### Volume per atom and density of crystals of space group P6/mmm that contain tin

Calculations with PBE in the unnamed plane-wave code gave volume per atom and density for 10 crystals of space group P6/mmm that contain tin. The results are listed below. The mean atomic mass comes from the formula, not from the calculations.

| crystal | volume per atom (Å³) | density (g/cm³) | mean atomic mass (u) |
|---|---|---|---|
| Mg3Sn2N2 | 17.6 | 4.6 | 48.34 |
| CuSn3 | 29.2 | 6.0 | 104.92 |
| Sn4Bi2O | 30.9 | 7.0 | 129.83 |
| Sn2Pb | 29.9 | 8.2 | 148.21 |
| Zn2SnN3 | 22.6 | 3.6 | 48.58 |
| Sn2F | 22.8 | 6.2 | 85.47 |
| Sn | 27.9 | 7.1 | 118.71 |
| Sn3C2 | 20.8 | 6.1 | 76.03 |
| AlSn4 | 38.6 | 4.3 | 100.36 |
| ZnSnN2 | 19.4 | 4.5 | 53.03 |

AlSn4 has the largest volume per atom in the table, 38.6 Å³. The smallest volume per atom belongs to Mg3Sn2N2, with 17.6 Å³. A larger volume per atom mostly goes with a higher mean atomic mass.

Compare AlSn4 and Sn2Pb. For AlSn4, the volume per atom is 38.6 Å³, for Sn2Pb it is 29.9 Å³. So the volume per atom of AlSn4 is larger. But the mean atomic mass of AlSn4, 100.36 u, is lower than that of Sn2Pb, 148.21 u. For the 3 crystals that contain nitrogen, the volume per atom averages 19.9 Å³. For the remaining crystals it averages 28.6 Å³.